### Density, mean nearest-neighbour distance and density of states near the Fermi level of crystals that contain strontium

This table gives calculated density, mean nearest-neighbour distance and density of states near the Fermi level for 15 crystals that contain strontium. The calculations used PBE and were run in CP2K 2026.2. The mean atomic mass is set by the formula alone, not by the calculations.

```
crystal            structure  mean atomic mass (u)  density (g/cm³)  mean nearest-neighbour distance (Å)  DOS within 0.2 eV of the Fermi level (states/eV per atom)
BaSrNb2O6             P4/mmm                  50.7              6.1                                2.216                                                       0.26
SrGa4                 I4/mmm                  73.3              5.5                                2.782                                                       0.26
SrSi2               I4_1/amd                  47.9              3.5                                2.618                                                       0.28
SrLi2Ga2              I4/mmm                  48.2              3.5                                2.745                                                       0.32
Sr2NbRuO6               C2/m                  46.5              6.0                                2.131                                                       0.33
SrHfCu2Sb4              P4mm                 110.0              7.7                                2.903                                                       0.37
Sr2MoO4               I4/mmm                  47.9              5.5                                2.156                                                       0.38
SrMoO3      cubic perovskite                  46.3              6.0                                2.171                                                       0.38
BaSrZr2Te6             P-6m2                 117.3              5.6                                3.107                                                       0.40
SrPtSb                 P-6m2                 134.8              8.1                                2.933                                                       0.51
SrZrNi4Si4              P4mm                  52.6              5.8                                2.434                                                       0.60
SrAl2PbO6             P4/mmm                  44.5              6.6                                2.070                                                       0.63
SrNi2Ge2              I4/mmm                  70.1              6.3                                2.579                                                       0.64
SrPtRu                  Imma                 127.9             10.7                                2.831                                                       0.78
SrIr2            cubic Laves                 157.4             13.5                                2.894                                                       1.05
```

Ordering the crystals by rising density of states near the Fermi level puts them roughly in order of rising density too. Compare Sr2MoO4 and BaSrNb2O6. The density of states near the Fermi level is 0.38 states/eV per atom for Sr2MoO4 and 0.26 states/eV per atom for BaSrNb2O6, so Sr2MoO4 has the higher density of states near the Fermi level. Still, its density of 5.5 g/cm³ is lower than the 6.1 g/cm³ of BaSrNb2O6.